### Band gaps for a set of crystals that contain cadmium

So far, 15 crystals that contain cadmium have been calculated with WC in GPAW, and their band gaps are listed in the table. Relaxation of the structures had been done with r2SCAN before this step. The column of mean atomic masses follows from each formula and needs no calculation. Band gaps calculated with WC are usually smaller than measured ones.

| crystal | mean atomic mass (u) | band gap (eV) |
|---|---|---|
| CdAl2O4 (spinel) | 32.91 | 2.71 |
| ZnCdGe2O6 (R3) | 41.90 | 1.27 |
| CdF2 (fluorite) | 50.14 | 2.90 |
| CdP2 (I4_122) | 58.12 | 0.65 |
| Cd2PCl (R3m) | 72.81 | 0.00 |
| MgCdHg2SeS3 (Pm) | 89.13 | 0.25 |
| Mg3Zn2CdTe6 (P31m) | 90.14 | 1.24 |
| Cd3TeSeS (Imm2) | 95.98 | 0.36 |
| YCd (CsCl type) | 100.66 | 0.00 |
| CdHgAs4 (F222) | 102.11 | 0.00 |
| TaCd2SbAs4 (Pmm2) | 103.40 | 0.00 |
| Cd3TeSe2 (P2/m) | 103.80 | 0.00 |
| Cd4CI4 (I4/mmm) | 107.69 | 0.00 |
| CdHg3As8 (C222) | 109.46 | 0.00 |
| Cd4Te3Se (Pmm2) | 113.93 | 0.41 |

As a rule, a larger band gap goes along with a lower mean atomic mass in this table. The trend does not hold for Cd4Te3Se and Cd2PCl. Although Cd4Te3Se has the larger band gap (0.41 eV against 0.00 eV), its mean atomic mass is higher: 113.93 u against 72.81 u.